**Table of band gaps for crystals of space group I4/m that contain oxygen**

Listed below are 8 crystals of space group I4/m that contain oxygen together with their band gaps, as obtained from calculations with AM05 in VASP 6.6.1. Structural relaxation had been performed separately, with PBEsol, before the values reported here were computed. No calculation is involved in the mean atomic mass, which is fixed by the chemical formula.

| crystal | band gap (eV) | mean atomic mass (u) |
|---|---|---|
| Ba2HfPbO6 | 2.250 | 75.63 |
| Ba2ZrPbO6 | 2.196 | 66.91 |
| Sr2LaNbO6 | 3.133 | 50.30 |
| Sr2NbSbO6 | 1.180 | 48.59 |
| Sr2TiRuO6 | 0.000 | 42.02 |
| Sr2ScNbO6 | 3.074 | 40.91 |
| Sr2NbAlO6 | 3.098 | 39.11 |
| Na4IrO4 | 0.000 | 38.69 |

Although the mean atomic mass of Sr2NbAlO6 (39.11 u) is close to that of Na4IrO4 (38.69 u), the two differ clearly in band gap, with 3.098 eV against 0.000 eV. No clear relation between mean atomic mass and band gap can be seen in this table. For the rest of the table the mean band gap is 1.111 eV, whereas for the 4 crystals that contain niobium it is 2.621 eV. Band gaps calculated with AM05 are usually smaller than measured ones.